### Point defects in crystals that contain selenium and their gap between filled and empty levels and maximum atomic spin moment

I ran 11 point defects in crystals that contain selenium through VASP 6.6.1 at the HSEsol level. The table gives their gap between filled and empty levels and maximum atomic spin moment. I didn't relax the structures with the method used here. They had been relaxed with r2SCAN beforehand.

```
crystal	crystal structure	defect	gap between filled and empty levels (eV)	max. spin moment of an atom (μB)
Mg3Cd3Te5Se	P3m1	Sb-doped, cell of 36 atoms	0.00	0.216
MgZnSe2	P3m1	5.56% Sb	0.00	0.315
MgHgTeSe	R3m	Mg-on-Te antisite, cell of 28 atoms	0.00	0.099
CdHgSeS	R3m	Cd vacancy, cell of 27 atoms	0.04	0.218
ZrSeS	–	Se vacancy, sheet, cell of 35 atoms	0.15	0.000
Mg4ZnHgSe2S4	Cm	Bi-doped, cell of 24 atoms	0.71	0.487
ZrPtSe2S2	–	8.33% I, sheet	0.83	0.267
Mg2SeS	P3m1	As-doped, cell of 32 atoms	0.92	0.325
In2Se3	–	As-doped, sheet, cell of 30 atoms	0.98	0.281
KFeSe2	C2/c	Ni-doped, cell of 32 atoms	1.28	3.610
Na2SeO4	Fddd	Se vacancy, cell of 27 atoms	3.23	1.296
```

The Se vacancy in ZrSeS has the smallest maximum atomic spin moment here, 0.000 μB. At the other end is Ni-doped KFeSe2, with 3.610 μB. There is a rough trend. A larger gap between filled and empty levels mostly comes with a larger maximum atomic spin moment.

It doesn't hold for every pair. The Se vacancy in ZrSeS has a gap between filled and empty levels of 0.15 eV and MgZnSe2 with 5.56% Sb one of 0.00 eV. Still, the maximum atomic spin moment of the Se vacancy in ZrSeS (0.000 μB) is smaller than that of MgZnSe2 with 5.56% Sb (0.315 μB). Another case is As-doped In2Se3 against Bi-doped Mg4ZnHgSe2S4. With 0.98 eV against 0.71 eV, As-doped In2Se3 has the larger gap between filled and empty levels. Even so, its maximum atomic spin moment is smaller: 0.281 μB for As-doped In2Se3 and 0.487 μB for Bi-doped Mg4ZnHgSe2S4.